### A table of band gap and ionisation energy for films with (111) faces

Here we have 7 films with (111) faces, and for each one the table lists the band gap and ionisation energy, all calculated with WC in Quantum ESPRESSO.

| crystal | film | band gap (eV) | ionisation energy (eV) |
|---|---|---|---|
| Si3Br(111) | 9 Å, H-capped, Br at the surface | 0.759 | 5.281 |
| Sr3H4Br2(111) | 10 Å, Br at the surface | 1.857 | 6.476 |
| Si3H(111) | 9 Å, H-capped, H at the surface | 1.006 | 4.795 |
| Sr3H4Cl2(111) | 10 Å, Cl at the surface | 1.920 | 6.227 |
| Si3F(111) | 9 Å, H-capped, F at the surface | 0.769 | 6.568 |
| Si3Cl(111) | 9 Å, H-capped, Cl at the surface | 0.816 | 5.653 |
| SrH2(111) | 10 Å, H at the surface | 1.440 | 3.955 |

Of all the crystals here, Sr3H4Cl2(111) gives the largest band gap, 1.920 eV, and Si3Br(111) the smallest band gap, 0.759 eV. There is no obvious connection in this table between the band gap of a crystal and its ionisation energy. Now Si3Br(111) and Si3F(111) are almost equal in band gap, 0.759 eV and 0.769 eV, yet their ionisation energy differs clearly, 5.281 eV against 6.568 eV.